We calculated density, mean nearest-neighbour distance and formation energy for 17 crystals that contain iridium with PBE, using VASP, and put the results in the table below. Just to be clear, the mean atomic mass comes from the formula, not from the calculations.

\begin{tabular}{lrrrrr}
\hline
crystal & structure & density (g/cm³) & mean nearest-neighbour distance (Å) & mean atomic mass (u) & formation energy (eV/atom) \\
\hline
PtIr3 & P2/m & 21.13 & 2.6620 & 193 & 0.28 \\
Pt2Ir & Immm & 21.16 & 2.7572 & 194 & 0.09 \\
Co8Pd3Ir3 & P3m1 & 12.55 & 2.5550 & 98 & 0.07 \\
CoIrW5Mo & Pmm2 & 17.12 & 2.5400 & 158 & 0.06 \\
Co3Ir & Cmc2\_1 & 12.81 & 2.5245 & 92 & 0.01 \\
Mn2FeIr & Heusler & 11.72 & 2.5445 & 89 & -0.03 \\
Mn3IrN & P-4m2 & 10.69 & 2.0758 & 74 & -0.33 \\
NiIr2RuSi8 & P2/m & 7.10 & 2.3993 & 64 & -0.41 \\
HgIrO3 & Cmcm & 10.85 & 2.1033 & 88 & -0.46 \\
Co2IrSi6 & I4/mmm & 6.45 & 2.3368 & 53 & -0.47 \\
ZrGa3Ir4 & Im-3m & 14.54 & 2.7069 & 134 & -0.48 \\
AlGa3Ir4 & Im-3m & 14.74 & 2.6394 & 126 & -0.50 \\
Co2PdIrSi4 & Pm & 8.32 & 2.3116 & 66 & -0.58 \\
PdPtIr2Si4 & Pm & 11.19 & 2.4151 & 100 & -0.69 \\
Al6Ni2PtRh2Ir & I4mm & 9.08 & 2.5438 & 73 & -0.88 \\
IrRu3O8 & P2/m & 8.04 & 1.9574 & 52 & -1.00 \\
Al3Rh2Ir & Cmmm & 9.76 & 2.5968 & 80 & -1.04 \\
\hline
\end{tabular}

Pt2Ir has the highest density here, 21.16 g/cm³. At the other end is Co2IrSi6, with 6.45 g/cm³. Roughly speaking, crystals with a higher mean atomic mass tend to have a higher density too. One exception is PdPtIr2Si4 against Co3Ir: PdPtIr2Si4 has the higher mean atomic mass (100 u versus 92 u), but its density is lower, 11.19 g/cm³ versus 12.81 g/cm³. For PdPtIr2Si4, the heavier atoms would point to a higher density, but they are spread out more, 14.813 Å³ per atom versus 11.956 Å³ for Co3Ir. With density being mean atomic mass over volume per atom, that makes PdPtIr2Si4 the less dense one. The 4 crystals that contain silicon have a mean density of 8.27 g/cm³, the rest 13.40 g/cm³.